### Calculated density of states near the Fermi level and work function of films with (100) faces

The table summarizes PBE results from VASP 6.6.1 for the density of states near the Fermi level and work function of 9 films with (100) faces. All calculations start from structures that had already been relaxed with PBEsol.

| crystal | crystal structure | film | DOS within 0.2 eV of the Fermi level (states/eV per atom) | work function (eV) |
|---|---|---|---|---|
| CoCu2(100) | C2/m | 12.2 Å | 0.98 | 4.9 |
| HfTiSi2Ge2(100) | C2 | 6.5 Å | 0.58 | 4.1 |
| HfSi(100) | – | 10 Å, Hf at the surface | 0.51 | 2.8 |
| TaNbAsP(100) | Imm2 | 11.8 Å | 0.45 | 4.7 |
| VO2(100) | rutile | 11.3 Å | 0.44 | 5.7 |
| Hf2Si3Ge(100) | C2 | 8.8 Å | 0.44 | 4.0 |
| PdPtSi2(100) | Pmn2_1 | 5.3 Å | 0.42 | 4.7 |
| Al6Ag(100) | C2/m | 8.7 Å | 0.40 | 4.3 |
| MoP2(100) | C2/m | 14.7 Å | 0.34 | 4.5 |

Knowing the density of states near the Fermi level of a crystal here tells us little about its work function. The highest density of states near the Fermi level in the table belongs to CoCu2(100) (0.98 states/eV per atom), and the lowest to MoP2(100) (0.34 states/eV per atom).